### Crystals of three elements: band gaps

For 7 crystals of three elements, the table gives band gaps as calculated with SCAN in VASP. The structures were relaxed beforehand with PBEsol. The mean atomic mass is not a calculated result but follows from the formula.

| crystal | structure | band gap (eV) | mean atomic mass (u) |
|---|---|---|---|
| ScTaO4 | P-4m2 | 2.9 | 48.3 |
| Lu2MgO4 | I4/mmm | 3.8 | 62.6 |
| Al3Sb2P | Cmc2_1 | 1.5 | 59.2 |
| Zr3Cu4Pb2 | P-62m | 0.0 | 104.7 |
| ZnCdTe2 | R3m | 1.1 | 108.2 |
| NbAlO4 | P-4m2 | 2.6 | 30.6 |
| Al5In2Sb7 | I-4m2 | 1.1 | 86.9 |

The largest band gap in the table belongs to Lu2MgO4, 3.8 eV, the smallest to Zr3Cu4Pb2, 0.0 eV. As a rule, where the mean atomic mass is higher, the band gap is smaller.

Lu2MgO4 and NbAlO4 run against this: Lu2MgO4 has the higher mean atomic mass (62.6 u against 30.6 u), yet its band gap is larger (3.8 eV against 2.6 eV). The mean band gap is 3.1 eV among the 3 crystals that contain oxygen and 0.9 eV among the rest.